For 11 films with (11-20) faces, the table gives the mean nearest-neighbour distance, band gap, surface energy and ionisation energy as calculated with r2SCAN in VASP.

| crystal | crystal structure | film | mean nearest-neighbour distance (Å) | band gap (eV) | surface energy (J/m²) | ionisation energy (eV) |
|---|---|---|---|---|---|---|
| Mg3Se2S(11-20) | P3m1 | 8.3 Å | 2.4499 | 3.51 | 0.561 | 6.499 |
| AlBN2(11-20) | R3m | 7.1 Å | 1.5909 | 2.58 | 1.466 | 5.001 |
| InP(11-20) | wurtzite | 4.2 Å | 2.4837 | 2.29 | 0.556 | 5.793 |
| AlGa2In2P5(11-20) | R3m | 4.0 Å | 2.3449 | 2.23 | 0.630 | 5.855 |
| MgHg2S3(11-20) | P3m1 | 4.1 Å | 2.4203 | 2.17 | 0.305 | 6.139 |
| AlSb(11-20) | wurtzite | 8.7 Å | 2.6465 | 1.58 | 0.581 | 5.310 |
| Pb2TeS(11-20) | R-3m | 8.7 Å | 2.8224 | 1.43 | 0.264 | 4.822 |
| HfSiC2(11-20) | P3m1 | 6.7 Å | 1.9003 | 1.41 | 1.590 | 3.829 |
| MgCdS2(11-20) | R-3m | 11.4 Å | 2.5290 | 1.31 | 0.849 | 5.346 |
| InBiTe2(11-20) | R-3m | 4.5 Å | 2.9787 | 0.74 | 0.238 | 4.574 |
| NaTaN2(11-20) | R-3m | 4.7 Å | 2.1259 | 0.72 | 2.289 | 3.716 |

A higher ionisation energy mostly goes with a larger band gap. One exception is MgHg2S3(11-20), whose ionisation energy (6.139 eV) is higher than that of AlBN2(11-20) (5.001 eV) while its band gap (2.17 eV) is smaller than that of AlBN2(11-20) (2.58 eV). Averaged over the 3 crystals that contain magnesium, the ionisation energy is 5.995 eV. The remaining crystals average 4.862 eV.